The table below holds calculated values of distance to the site's neighbours, maximum atomic spin moment, maximum gap near the Fermi level and change in volume per atom for 7 nitrogen-doped crystals. All of them come from PBE runs in VASP.

| crystal | crystal structure | defect | mean distance to neighbours (Å) | max. spin moment of an atom (μB) | max. gap near the Fermi level (eV) | change in volume (%) |
|---|---|---|---|---|---|---|
| SiGeO4 | C2 | N-doped, cell of 36 atoms | 1.85 | 0.59 | 2.5 | 0.5 |
| ZrHfTi2O8 | Pm | N-doped, cell of 24 atoms | 1.97 | 0.52 | 1.9 | 0.9 |
| TeO2 | P4_32_12 | N-doped, cell of 24 atoms | 1.99 | 0.35 | 2.0 | 0.2 |
| ZnGa2O4 | spinel | N-doped, cell of 28 atoms | 2.01 | 0.39 | 1.6 | 0.4 |
| SiSn3O8 | R-3 | N-doped, cell of 24 atoms | 2.05 | 0.53 | 0.9 | 0.6 |
| TaNbO5 | Pmn2_1 | N-doped, cell of 28 atoms | 2.10 | 0.45 | 0.9 | 0.4 |
| Mg3ZnO4 | P2_1/m | N-doped, cell of 32 atoms | 2.14 | 0.39 | 2.4 | 0.4 |

- A larger maximum atomic spin moment tends to go with a larger change in volume per atom.
- Compare N-doped SiGeO4 with N-doped ZrHfTi2O8: N-doped SiGeO4 has the larger maximum atomic spin moment (0.59 μB versus 0.52 μB) but the smaller change in volume per atom (0.5 % versus 0.9 %).
- Of all entries, N-doped SiGeO4 reaches the largest maximum atomic spin moment (0.59 μB), while N-doped TeO2 stays at the smallest (0.35 μB).